**Table of minimum direct gaps for crystals of two elements**

Listed are 6 crystals of two elements with their minimum direct gaps, as calculated in GPAW with LDA. These calculations used structures relaxed previously with HSE06+D3. Unlike the other columns, the mean atomic mass followed directly from the formula.

```
crystal       mean atomic mass (u)  minimum direct gap (eV)
SiF4 (C2/c)                   20.8                      8.1
PbF4 (C2/c)                   56.6                      0.9
AsCl5 (C2/m)                  42.0                      0.7
SnF4 (C2/c)                   38.9                      2.4
Te2C (Pbcn)                   89.1                      1.0
GeF4 (C2/c)                   29.7                      5.8
```

A tendency showed between mean atomic mass and minimum direct gap: as one rose, the other mostly fell. Against this tendency, Te2C had a higher mean atomic mass than AsCl5 (89.1 u and 42.0 u) but a larger minimum direct gap (1.0 eV and 0.7 eV). With one element moving down its group, as in SiF4 8.1 eV, GeF4 5.8 eV, SnF4 2.4 eV, PbF4 0.9 eV, the minimum direct gap fell every time.